This entry collects 12 films that contain cadmium. For each one I list the surface energy, electron affinity and ionisation energy, calculated in GPAW at the PBEsol level.

| crystal | crystal structure | film | surface energy (J/m²) | electron affinity (eV) | ionisation energy (eV) |
|---|---|---|---|---|---|
| CdSO4(100) | Pmn2_1 | 9.8 Å | 0.39 | 4.719 | 7.660 |
| ZnCdSe2(010) | Cm | 6.2 Å | 0.35 | 3.921 | 5.824 |
| MgCdTeS(11-20) | R3m | 6.5 Å | 0.36 | 3.830 | 5.736 |
| MgCdTe2(110) | I-42d | 11.4 Å | 0.32 | 3.692 | 5.567 |
| Cd3Te2Se(100) | Imm2 | 9.0 Å | 0.28 | 4.004 | 5.412 |
| CdTe(110) | zinc blende | 4.6 Å | 0.24 | 3.377 | 5.361 |
| Cd2HgTe2Se(11-20) | P3m1 | 4.5 Å | 0.21 | 3.646 | 5.344 |
| Cd5HgTe3Se3(010) | Cm | 13.4 Å | 0.27 | 4.493 | 5.322 |
| CdSnAs2(110) | I-42d | 4.3 Å | 0.47 | 4.230 | 5.286 |
| HgCdTe2(11-20) | R3m | 9.2 Å | 0.22 | 4.118 | 5.097 |
| Cd2SnTeSe2(11-20) | P3m1 | 8.4 Å | 0.37 | 4.133 | 4.442 |
| Ba2CdAs2(100) | Cmc2_1 | 4.6 Å | 0.61 | 1.561 | 2.604 |

I checked whether the electron affinity tracks the surface energy, and in this set it does not in any clear way. I split the table: the 8 crystals that contain tellurium average 0.28 J/m² in surface energy, the remaining ones 0.45 J/m².